We calculated the density, volume per atom and formation energy of 10 crystals that contain tantalum with MACE-MPA-0 in MACE, and the table collects the results.

| crystal | structure | density (g/cm³) | volume per atom (Å³) | formation energy (eV/atom) |
|---|---|---|---|---|
| TaFeB | P-62m | 12.49 | 11.0 | -0.6130 |
| TaNbWAsP2 | Cm | 10.56 | 15.6 | -0.6106 |
| TaNb3Sb2As2 | Cm | 9.08 | 19.5 | -0.3387 |
| TaNbW | Amm2 | 14.47 | 17.5 | -0.0527 |
| LiTaO3 | R3 | 6.49 | 12.1 | -2.7437 |
| TaNb3CN3 | R3m | 9.58 | 11.1 | -0.8700 |
| Ta2Nb2C3 | R3m | 11.14 | 12.4 | -0.5643 |
| TaW3 | Pm-3n | 18.19 | 16.7 | 0.1124 |
| TaSiGe | I4mm | 10.07 | 15.5 | -0.2791 |
| Ta2VCN2 | Amm2 | 11.31 | 11.1 | -0.7014 |

Crystals with a higher formation energy mostly have a larger volume per atom as well. For TaFeB and LiTaO3, the formation energy is -0.6130 eV/atom and -2.7437 eV/atom, and the volume per atom is 11.0 Å³ and 12.1 Å³. Here the crystal with the higher formation energy has the smaller volume per atom, against the tendency. Of the crystals listed, 3 contain carbon. Their mean volume per atom is 11.5 Å³, compared with 15.4 Å³ for the others.